In the table below are the change in volume per atom, density of states near the Fermi level and distance to the site's neighbours of 8 point defects in crystals that contain nitrogen. These values were not taken from elsewhere but calculated by us with r2SCAN in VASP.

```
crystal    crystal structure                     defect  change in volume (%)  DOS within 0.4 eV of the Fermi level (states/eV per atom)  mean distance to neighbours (Å)
TaNbCN                  R-3m  W-doped, cell of 32 atoms                 -0.32                                                      0.289                             2.22
Nb3VN4                 P-6m2                    6.25% C                  0.25                                                      0.289                             2.19
WMoN2                   P3m1                      25% B                  2.68                                                      0.315                             2.22
ZrHf4N5                 I4/m                   6.67% Cl                  3.34                                                      0.316                             2.52
Nb3MoN4                P-6m2                    6.25% C                  0.18                                                      0.319                             2.19
HfTi6N7               I4/mmm                    7.14% S                  5.78                                                      0.375                             2.51
LaNiBN                P4/nmm                      25% F                  2.49                                                      0.441                             2.41
Ti2NbMoN4              P-3m1  W-doped, cell of 32 atoms                  0.07                                                      0.567                             2.18
```

The largest change in volume per atom in the table belongs to HfTi6N7 with 7.14% S (5.78 %), and the smallest to W-doped TaNbCN (-0.32 %). As the change in volume per atom becomes larger, the distance to the site's neighbours generally becomes larger as well, though a few crystals may depart from this pattern. Against this trend, Nb3VN4 with 6.25% C combines a larger change in volume per atom than W-doped TaNbCN (0.25 % versus -0.32 %) with a distance to the site's neighbours that is smaller (2.19 Å versus 2.22 Å). If we group together the 4 crystals that contain niobium, their mean change in volume per atom comes to 0.04 %, while the other crystals average 3.57 %.